The table below lists the bulk modulus, density and band gap of 6 crystals that contain zinc, all calculated with optB86b-vdW in VASP 6.6.1.

```
crystal,structure,bulk modulus (GPa),density (g/cm³),band gap (eV)
LiZn,Fd-3m,44,4.2,0.00
MgZnO2,P3m1,129,4.2,1.80
ZnO,wurtzite,139,5.6,0.77
Mg3ZnO4,Cmmm,164,4.4,3.39
Mg3ZnO4,P4/mmm,164,4.4,2.64
ZnO,rock salt,177,6.8,0.86
```

On the whole, the bulk modulus rises along with the density: where the density is higher, the bulk modulus is usually higher too. You can see an exception in ZnO (wurtzite) and Mg3ZnO4 (Cmmm): ZnO (wurtzite) has the higher density of the two, 5.6 g/cm³ compared with 4.4 g/cm³, and still its bulk modulus (139 GPa) is lower than that of Mg3ZnO4 (Cmmm) (164 GPa). Of all the crystals here, ZnO (rock salt) has the highest bulk modulus (177 GPa), while LiZn has the lowest (44 GPa).